## Bulk modulus, shear modulus and mean nearest-neighbour distance in crystals of space group P4/nmm, calculated values

The table lists bulk modulus, shear modulus and mean nearest-neighbour distance for 17 crystals of space group P4/nmm. All values were calculated with PET-OMat-S in UPET.

```
crystal     bulk modulus (GPa)  shear modulus (GPa)  mean nearest-neighbour distance (Å)
NbRuN                      274                149.1                                 2.11
HfMnP                      194                118.4                                 2.48
CoRh                       174                115.9                                 2.53
NbSiAs                     153                 94.8                                 2.63
WPO5                       168                 82.1                                 1.66
TiMnCo4Sn2                 159                 81.8                                 2.61
Nb2NiWMo4                  214                 75.1                                 2.72
MnCrCoRh                   189                 72.7                                 2.54
ScTiSi                      97                 49.9                                 2.73
LiBeAs                      60                 41.2                                 2.44
ZrBrCl                      51                 37.8                                 2.85
CaHfN2                     116                 29.9                                 2.12
CuAuSb                      90                 19.6                                 2.64
LiBeSb                      38                 18.3                                 2.65
LiBeBi                      35                 15.7                                 2.71
InAgSe2                     55                 15.0                                 2.76
AgPb                        50                 14.5                                 3.01
```

Bulk modulus ranges from 35 GPa for LiBeBi to 274 GPa for NbRuN. A higher shear modulus mostly goes with a higher bulk modulus in this table.

An example that breaks the trend is NbSiAs, whose shear modulus of 94.8 GPa is higher than the 72.7 GPa of MnCrCoRh, but whose bulk modulus of 153 GPa is lower than the 189 GPa of MnCrCoRh. CoRh and Nb2NiWMo4 also break the trend. CoRh has the higher shear modulus (115.9 GPa against 75.1 GPa), but its bulk modulus of 174 GPa is lower than the 214 GPa of Nb2NiWMo4. Crystals that contain niobium number 3. On average their bulk modulus is 214 GPa. For the remaining crystals it is 105 GPa.